The table below lists 12 zinc-doped crystals with their change in volume per atom, distance to the site's neighbours and substitution energy, all calculated with MACE-MPA-0 in MACE 0.3.16.

| crystal | crystal structure | defect | change in volume (%) | mean distance to neighbours (Å) | substitution energy (eV) |
|---|---|---|---|---|---|
| GaInSbAs | Pmm2 | Zn-doped, cell of 32 atoms | -0.387 | 2.593 | 0.08 |
| Al3GaIn2N6 | P3m1 | Zn-doped, cell of 48 atoms | -0.052 | 2.051 | 1.27 |
| AlGa2P3 | P3m1 | Zn-doped, cell of 24 atoms | 0.153 | 2.381 | 0.17 |
| GaAlAs2 | P3m1 | Zn-doped, cell of 36 atoms | 0.701 | 2.489 | 0.85 |
| Al3GaO6 | Cm | Zn-doped, cell of 30 atoms | 2.349 | 2.120 | 5.20 |
| InB2N3 | P3m1 | Zn-doped, cell of 48 atoms | -1.839 | 2.041 | -1.59 |
| Al2Ga2AsN3 | P3m1 | Zn-doped, cell of 32 atoms | -0.387 | 2.065 | 0.02 |
| AgInTe2 | R-3m | Zn-doped, cell of 28 atoms | -1.538 | 2.941 | 0.43 |
| SiC | P3m1 | Zn-doped, cell of 40 atoms | 1.383 | 2.033 | 3.26 |
| Ta2Ni | I4/mcm | Zn-doped, cell of 24 atoms | 0.880 | 2.644 | 0.94 |
| TiNbAl10 | P312 | Zn-doped, cell of 36 atoms | -0.050 | 2.826 | 0.42 |
| Ga3Sn | Cm | Zn-doped, cell of 32 atoms | -0.434 | 2.775 | 0.04 |

Zn-doped AgInTe2 has the largest distance to the site's neighbours in the table at 2.941 Å, and Zn-doped SiC the smallest distance to the site's neighbours at 2.033 Å. In this table the distance to the site's neighbours and the change in volume per atom show no clear relation. Zn-doped Al2Ga2AsN3 and Zn-doped SiC have nearly the same distance to the site's neighbours (2.065 Å and 2.033 Å), but clearly different changes in volume per atom: -0.387 % and 1.383 %.

The defect energies are for neutral defects, with atoms exchanged against the pure elements.